In this example, UPET 0.3.1 and PET-OMat-S were used to calculate the formation energy, volume per atom and density for 10 crystals that contain zirconium, and the results are collected in the table below. Strictly speaking, the mean atomic mass is not a result of these calculations but a value that follows from the formula.

```
crystal,formation energy (eV/atom),volume per atom (Å³),mean atomic mass (u),density (g/cm³)
BaZrPCl (R3m),-1.3287,25.810,74,4.745
Zr2SiN4 (Imma),-1.1386,11.995,38,5.272
ZrHfS4 (P2_1/m),-1.5184,20.331,66,5.417
MgZr3 (Cu3Au type),0.0224,22.402,74,5.522
ZrFe2Si2 (I4/mmm),-0.6625,13.806,52,6.232
ZrHfMo2Si4 (Pmm2),-0.3610,16.402,72,7.263
SrZrGa2Pb2 (Amm2),-0.2371,27.281,122,7.433
ZrTaNbGa9 (Cm),-0.3020,16.551,83,8.299
Zr2GaBi (Amm2),-0.3334,22.420,115,8.539
Zr3Ta3Sb4 (Amm2),-0.1650,21.485,130,10.075
```

As a general pattern, the volume per atom tends to be larger where the mean atomic mass is higher. Some crystals may not follow it. Looking closely, Zr3Ta3Sb4 and BaZrPCl do not fit the pattern. The mean atomic mass is 130 u for Zr3Ta3Sb4 and 74 u for BaZrPCl, while the volume per atom is 21.485 Å³ for Zr3Ta3Sb4 and 25.810 Å³ for BaZrPCl, so the volume per atom of Zr3Ta3Sb4 is smaller. Here is another way to group the data. Taking only the 3 crystals that contain silicon, the mean volume per atom is 14.068 Å³. All the others give 22.326 Å³.